# Table of band gaps for crystals that contain nitrogen

For 10 crystals that contain nitrogen, the table gives the band gaps as calculated with DD-PBE0 in VASP 6.6.1. The crystal structures had been relaxed with r2SCAN beforehand. Mean atomic masses are obtained from the formulas, independently of any calculation.

```
crystal  structure  mean atomic mass (u)  band gap (eV)
Ba2AuN         R3m                   121           1.28
HfTiN2O       I4mm                    54           1.96
ZrHfN2O       I4mm                    63           2.99
MgGeN2       I-42d                    31           4.21
GaAlN2      Pmn2_1                    31           4.67
BeGeN2       I-42d                    27           4.73
Al4GaN5        I-4                    25           5.14
LiN3          C2/m                    12           6.45
NaN3          C2/m                    16           7.41
KN3           R-3m                    20           7.79
```

The largest band gap belongs to KN3 (7.79 eV), the smallest band gap to Ba2AuN (1.28 eV). Crystals with a larger band gap mostly have a lower mean atomic mass. Compare KN3 with LiN3: the band gap is 7.79 eV and 6.45 eV, so KN3 has the larger band gap. The mean atomic mass of KN3 (20 u) is nevertheless higher than that of LiN3 (12 u).